## Crystals that contain arsenic compared by band gaps

With PBE+D3(BJ) in CP2K, we calculate the band gaps of 18 crystals that contain arsenic and list them below. Before these calculations, we relax the crystal structures with PBEsol. The column of mean atomic mass needs no calculation. We read it off the formula.

```
crystal	band gap (eV)	mean atomic mass (u)
Ga4InSbAs4 (R3m)	0.00	81.52
Ga5As2P3 (Cm)	1.22	59.14
Al2Ga3InAs6 (P31m)	0.46	68.96
Al3GaIn5Sb3As6 (P31m)	0.00	85.53
AlGa4As5 (I-4)	0.66	68.05
Cd6AsP3 (R-3m)	0.00	84.23
In7AsP6 (R3m)	0.33	76.04
AlIn2SbAs2 (P3m1)	0.00	88.04
GaBAs2 (F-43m)	0.00	57.59
AlGaIn2As4 (P3m1)	0.00	78.25
Al4AsP3 (P-43m)	1.29	34.47
InAsO4 (P3_121)	2.42	42.29
Al2AsP (Pmc2_1)	1.73	39.96
GaAsO4 (P3_121)	3.12	34.77
GaIn3As4 (P3m1)	0.00	89.23
GaIn2As3 (P3m1)	0.00	87.35
Al2SbAs (R3m)	0.45	62.66
AlGaAsP (Pmc2_1)	1.13	50.65
```

Al4AsP3 and GaAsO4 have nearly the same mean atomic mass, 34.47 u and 34.77 u, yet their band gap differs clearly: 1.29 eV against 3.12 eV. Crystals with a higher mean atomic mass mostly have a smaller band gap. Compare In7AsP6 and GaBAs2. The mean atomic mass of In7AsP6 is higher, 76.04 u against 57.59 u, but its band gap is larger: 0.33 eV against 0.00 eV.